In the table, calculated values of the effective electron masses are given for 10 crystals that contain silicon. The calculations were performed with CP2K at the PBE level. The geometries used were obtained from a preceding relaxation with PBEsol. Unlike the other quantities, the mean atomic mass follows from the composition alone and was not obtained from the calculations.

| crystal | electron mass (mₑ) | mean atomic mass (u) |
|---|---|---|
| SnSiO4 (P321) | 0.503 | 35.1 |
| Zr3Si3N8 (Pm) | 0.943 | 33.6 |
| Ti3Si3N8 (R3) | 1.650 | 24.3 |
| SiGe5N8 (I-4) | 0.261 | 35.9 |
| Si3GeO8 (C2/m) | 0.433 | 23.7 |
| HfSiGeN4 (Pm) | 0.544 | 47.9 |
| Y2SiGeO7 (C2/m) | 0.492 | 35.5 |
| SiSnC8 (P1) | 0.443 | 24.3 |
| Hf2SiSnO8 (Immm) | 0.383 | 52.6 |
| HfTi2SiO8 (Pmmm) | 0.879 | 35.9 |

Within this table, the mean atomic mass shows no recognisable trend with the effective electron mass.

No conclusion on whether each of these crystals can be made is drawn from calculations of this kind. Some exist only on paper.